Calculations with PBE in CP2K 2026.2 were carried out for 17 oxygen interstitials. The resulting density of states near the Fermi level and defect formation energy are summarized in the table.

```
crystal    crystal structure                                                                      defect  DOS within 0.4 eV of the Fermi level (states/eV per atom)  defect formation energy (eV)
MoN                 P6_3/mmc                                            O interstitial, cell of 33 atoms                                                      0.376                          3.11
NbVN2                   Pmm2                                            O interstitial, cell of 33 atoms                                                      0.221                          3.02
TiRuO4               P-42_1m                                            O interstitial, cell of 25 atoms                                                      0.484                          2.21
CuO                 P4_2/mmc                                            O interstitial, cell of 33 atoms                                                      0.514                          1.94
ZrTaC2                P4/mmm   O interstitial, −1.6% biaxial strain in the (001) plane, cell of 33 atoms                                                      0.260                          1.87
Ni3PdSi4              P2_1/m                                            O interstitial, cell of 33 atoms                                                      0.322                          0.79
NbW2Si6                 C2/m                                            O interstitial, cell of 28 atoms                                                      0.246                          0.49
HfN                rock salt                                            O interstitial, cell of 33 atoms                                                      0.300                         -0.75
Ga2PN                   P3m1  O interstitial, −4.5% biaxial strain in the (0001) plane, cell of 37 atoms                                                      0.084                         -1.16
Ge7Sn                  P-43m                                            O interstitial, cell of 33 atoms                                                      0.056                         -1.26
TiWN                    P3m1                                            O interstitial, cell of 28 atoms                                                      0.461                         -1.75
ZnPb               CsCl type                                            O interstitial, cell of 33 atoms                                                      0.444                         -1.82
Si2GeC                  P3m1                                            O interstitial, cell of 33 atoms                                                      0.128                         -1.82
Nb5Sb4                  I4/m                                            O interstitial, cell of 28 atoms                                                      0.514                         -2.43
SiGeSn2                  R3m                                            O interstitial, cell of 29 atoms                                                      0.188                         -2.79
Al2Mo                 P4/mmm                                            O interstitial, cell of 37 atoms                                                      0.419                         -2.95
Li3Al2Pd3               Pmm2                                            O interstitial, cell of 33 atoms                                                      0.363                         -4.52
```

The defect formation energy is highest for the O interstitial in MoN (3.11 eV) and lowest for the O interstitial in Li3Al2Pd3 (-4.52 eV). A clear correlation between density of states near the Fermi level and defect formation energy is not found in the present data. Only neutral defects are considered, with energies referred to the pure elements as the source and sink of atoms.